### Computed transverse speed of sound, Young's modulus and Poisson's ratio for a set of crystals of four elements

We calculate the transverse speed of sound, Young's modulus and Poisson's ratio of 10 crystals of four elements with PET-MAD-S 1.6, using UPET, and collect the results in the table below.

```
crystal      structure  transverse speed of sound (km/s)  Young's modulus (GPa)  Poisson's ratio
HfTi2CN2          P3m1                               4.5                    410             0.22
Hf2SiGeO8         C2/m                               4.2                    345             0.27
Y2ScInN4            Cm                               4.1                    253             0.25
Zr10ZnCdPb6      P-31m                               2.4                    139             0.24
Al2GaAs2N         P3m1                               3.1                    109             0.30
GaIn3As2N2        Pmm2                               2.5                     99             0.32
In3SbAsP            Cm                               2.1                     63             0.30
RbKCu6S4            Cm                               2.1                     57             0.30
Al2GaAuSb4          Cm                               1.7                     45             0.36
Ba4CdHgSn2        R-3m                               1.7                     43             0.25
```

If you average the transverse speed of sound over the 4 crystals that contain nitrogen, you get 3.5 km/s. For the remaining crystals you get 2.4 km/s. Sort the table by transverse speed of sound, and the Young's modulus mostly increases along with it. Al2GaAs2N does not fit this tendency: its transverse speed of sound is higher than that of Zr10ZnCdPb6 (3.1 km/s against 2.4 km/s), yet its Young's modulus is lower, 109 GPa against 139 GPa.

Not every crystal here is known to exist. Calculations of this kind do not show which ones can be made.